This table gives the distance to the site's neighbours and change in volume per atom for 14 point defects in crystals that contain phosphorus. The values come from calculations with r2SCAN, done in the unnamed plane-wave code.

```
crystal,crystal structure,defect,mean distance to neighbours (Å),change in volume (%)
Al2In2PN3,Cm,"O-doped, cell of 32 atoms",1.84,1.11
Al4Ga3P7,R3m,14.3% Sn,2.65,4.94
GaIn4SbP4,R3m,"Se-doped, cell of 30 atoms",2.70,1.87
AlGaInP3,C2,"Si-doped, cell of 36 atoms",2.29,-0.48
RuP2,Pnnm,25% Co,2.31,-2.30
Al2In2BiP3,Pm,"Ge-doped, cell of 32 atoms",2.51,-1.93
InB3Sb2P2,R3m,"Cd-doped, cell of 32 atoms",2.46,-0.84
Ga4In2Sb3P3,Pmm2,"Cd-doped, cell of 24 atoms",2.71,-1.08
Zr2As3P,Pm,12.5% Hf,2.82,-0.27
AlIn3P4,P-42m,"25% Se, −2.4% biaxial strain in the (001) plane",2.66,4.15
In3CuP2Te2,P-4m2,"S-doped, cell of 32 atoms",2.66,1.02
CuAg2PSe4,I-4,"Ge-doped, cell of 40 atoms",2.38,0.57
AlP,zinc blende,12.5% Te,2.67,4.55
CdSiP2,I-42d,"Se-doped, cell of 40 atoms",2.67,0.29
```

- No clear link between the change in volume per atom and the distance to the site's neighbours can be seen here.
- At the top of the range in change in volume per atom stands Al4Ga3P7 with 14.3% Sn, with 4.94 %. At the bottom stands RuP2 with 25% Co, with -2.30 %.
- The mean change in volume per atom is 2.06 % for the 6 crystals that contain aluminium. It is -0.09 % for the remaining crystals.